The table lists the volume per atom, shear modulus and bulk modulus of 11 crystals of space group Pmm2, as calculated with PET-OMat-S in UPET 0.3.1.

```
crystal      volume per atom (Å³)  shear modulus (GPa)  bulk modulus (GPa)
Mn2Fe3Pt3                  12.444                  108               259.9
MnCo3                      10.793                  103               144.2
Al6Co2Ni3Cu                12.062                   74               154.7
TiWO5                      13.593                   68               157.2
MnFe2Co7Pt2                12.010                   67               152.2
MnFe2Pd7Pt2                14.835                   66               156.7
GaNi6Bi                    12.673                   41               157.0
Al5GaAs5P                  23.105                   41                68.2
Cu4Ag3Rh                   14.379                   35               125.4
Al4Bi2SbP                  29.036                   27                48.5
Zn3Ga2Ag3                  16.632                   20                71.3
```

The volume per atom ranges from 10.793 Å³ for MnCo3 to 29.036 Å³ for Al4Bi2SbP. Where the shear modulus is higher, the volume per atom is mostly smaller.

This tendency is not followed by Mn2Fe3Pt3 and MnFe2Co7Pt2. Although Mn2Fe3Pt3 has the higher shear modulus (108 GPa, compared with 67 GPa for MnFe2Co7Pt2), its volume per atom of 12.444 Å³ is larger than the 12.010 Å³ of MnFe2Co7Pt2. Averaged over the 3 crystals that contain aluminium, the volume per atom is 21.401 Å³, while the remaining crystals average 13.420 Å³.